## Data set of crystals of space group I4/mmm that contain chlorine: Debye temperature and band gap

This table lists the Debye temperature and band gap of 13 crystals of space group I4/mmm that contain chlorine. All values were calculated with PBEsol in VASP 6.6.1.

| crystal | elastic Debye temperature (K) | band gap (eV) |
|---|---|---|
| Cs2SnBr4Cl2 | 123 | 1.437 |
| CsAuCl3 | 130 | 0.546 |
| Cs2SnBr2Cl4 | 131 | 1.960 |
| Ag3BrCl2 | 146 | 0.439 |
| Cs2InAgBr2Cl4 | 174 | 0.423 |
| K2CdCl4 | 199 | 3.222 |
| K3BrCl2 | 209 | 4.669 |
| K2Na3Cl5 | 269 | 4.811 |
| K2Na2HCl3 | 281 | 3.834 |
| Ba3In2Cl2O5 | 298 | 1.556 |
| Mg3H2Cl4 | 339 | 3.708 |
| Li3BrCl2 | 358 | 5.631 |
| Li3Cl2F | 423 | 6.048 |

Across the table, a higher Debye temperature tends to go with a larger band gap. Cs2InAgBr2Cl4 and Cs2SnBr4Cl2 go against this tendency. Cs2InAgBr2Cl4 has the higher Debye temperature of the two (174 K against 123 K), yet its band gap (0.423 eV) is smaller than that of Cs2SnBr4Cl2 (1.437 eV).